**Table of change in volume per atom and distance to the site's neighbours: point defects in crystals that contain germanium**

The table below lists the change in volume per atom and distance to the site's neighbours of 9 point defects in crystals that contain germanium, calculated at the PBE level with the unnamed code.

```
crystal,crystal structure,defect,change in volume (%),mean distance to neighbours (Å)
Co4SiGe3,R3,"Ga-doped, cell of 32 atoms",0.773,2.6675
Si2Ge2Sn,R3m,"P-doped, cell of 30 atoms",0.260,2.5587
Si2GeSn,Pm,"Pb-doped, +1.5% biaxial strain in the (010) plane, cell of 32 atoms",0.257,2.6771
Ni2SiGe,Pmc2_1,12.5% Co,-0.226,2.5431
Ge4Te3S,Cm,4.17% Ga,-0.402,2.5430
WGe,P2_13,6.25% P,-0.487,2.8417
Si3Ge2Sn2C3,R3m,"As-doped, cell of 40 atoms",-0.757,2.1166
Si7Ge4Sn,Cm,14.3% P,-0.857,2.3926
Si10GeC,Cm,"B-doped, cell of 36 atoms",-2.687,2.0865
```

There is a general tendency for the change in volume per atom to be larger where the distance to the site's neighbours is larger. WGe with 6.25% P and P-doped Si2Ge2Sn are an exception: the distance to the site's neighbours of WGe with 6.25% P is larger (2.8417 Å against 2.5587 Å), but its change in volume per atom of −0.487 % is smaller than that of P-doped Si2Ge2Sn (0.260 %). The largest change in volume per atom belongs to Ga-doped Co4SiGe3 (0.773 %) and the smallest to B-doped Si10GeC (−2.687 %).